For this screening we calculated the effective hole mass and minimum direct gap of 6 crystals that contain sulfur using LAK as implemented in VASP 6.6.1, and the results are collected in the table. All calculations start from structures relaxed earlier with LDA. The mean atomic mass in the table is not a calculated result but follows directly from each formula.

```
crystal,hole mass (mₑ),minimum direct gap (eV),mean atomic mass (u)
Li2Bi2Se3S (Imm2),0.13,1.00,87.6
IrSbS (Pmn2_1),0.48,1.46,115.3
Lu2CdS4 (spinel),0.52,1.85,84.4
Li7TaS6 (R3),0.53,1.85,30.1
Zn5HgS6 (P3m1),0.67,1.90,60.0
In2CdS4 (spinel),0.97,2.72,67.2
```

The minimum direct gap and the effective hole mass follow each other fairly well. A larger minimum direct gap usually means a larger effective hole mass. In2CdS4 stands out with the largest minimum direct gap in the table (2.72 eV), and Li2Bi2Se3S has the smallest minimum direct gap (1.00 eV).